This entry collects calculated values of the distance to the site's neighbours and change in volume per atom for 11 arsenic-doped crystals. All calculations were carried out in Quantum ESPRESSO 7.5 at the PBE level.

| crystal | crystal structure | defect | mean distance to neighbours (Å) | change in volume (%) |
|---|---|---|---|---|
| CdHgS2 | R3m | As-doped, cell of 28 atoms | 2.60 | 0.7 |
| PdSe2 | Pa-3 | As-doped, cell of 24 atoms | 2.54 | -0.5 |
| TaSiC2 | P6_3mc | As-doped, cell of 32 atoms | 2.45 | 3.0 |
| Ti2Pt2SiGe | P-4m2 | As-doped, cell of 24 atoms | 2.61 | 0.2 |
| Si6GeC | R3 | As-doped, cell of 32 atoms | 2.30 | 0.1 |
| Sn5Se3S2 | C2/m | As-doped, cell of 30 atoms | 2.91 | -0.2 |
| Si3C | C2/m | As-doped, cell of 32 atoms | 2.06 | 4.8 |
| GaN | wurtzite | As-doped, cell of 36 atoms | 2.29 | 4.4 |
| SiGe | P3m1 | As-doped, cell of 54 atoms | 2.49 | 0.5 |
| Pb2SeS | Pmmn | As-doped, cell of 32 atoms | 3.00 | -1.2 |
| PdPtSi2 | P4mm | As-doped, cell of 32 atoms | 2.62 | 1.3 |

Among the crystals listed, As-doped Pb2SeS has the largest distance to the site's neighbours, at 3.00 Å, and As-doped Si3C the smallest, at 2.06 Å. The distance to the site's neighbours and the change in volume per atom tend to move in opposite directions: where the distance to the site's neighbours is larger, the change in volume per atom is mostly smaller. An exception is As-doped PdPtSi2 compared with As-doped Si6GeC: its distance to the site's neighbours is larger, 2.62 Å against 2.30 Å, yet its change in volume per atom, 1.3 %, is larger than the 0.1 % of As-doped Si6GeC. Averaged over the 3 crystals that contain sulfur, the distance to the site's neighbours is 2.84 Å. For the others it is 2.42 Å.